Volume per atom and density computed for crystals of space group P2/m

Below are the volume per atom and density of 15 crystals of space group P2/m. The calculations used r2SCAN as implemented in GPAW.

| crystal | volume per atom (Å³) | density (g/cm³) |
|---|---|---|
| Co2CuPtO4 | 10.0 | 9.1 |
| ZrTi2N3 | 10.4 | 6.1 |
| Sc2AlIn3N6 | 11.5 | 6.5 |
| SiP2C | 13.9 | 3.0 |
| InCu7O4 | 14.2 | 6.1 |
| TlCu7O4 | 14.4 | 6.8 |
| NbVO5 | 15.1 | 3.5 |
| NbMo | 16.7 | 9.4 |
| Au3PdSn4 | 22.2 | 10.9 |
| AlCdS2Cl | 22.8 | 3.5 |
| InAu2PdSn4 | 23.7 | 9.6 |
| Ge2Sn4Te3Se3 | 27.9 | 6.2 |
| CaY2Se4 | 28.4 | 4.5 |
| Sn3Pb5Se8 | 28.6 | 7.4 |
| NaSbTeSe | 29.0 | 5.0 |

The volume per atom does not follow the density in any clear way here. The relation used here is density = 1.6605 × mean atomic mass / volume per atom, with mass in u, volume in Å³ and density in g/cm³.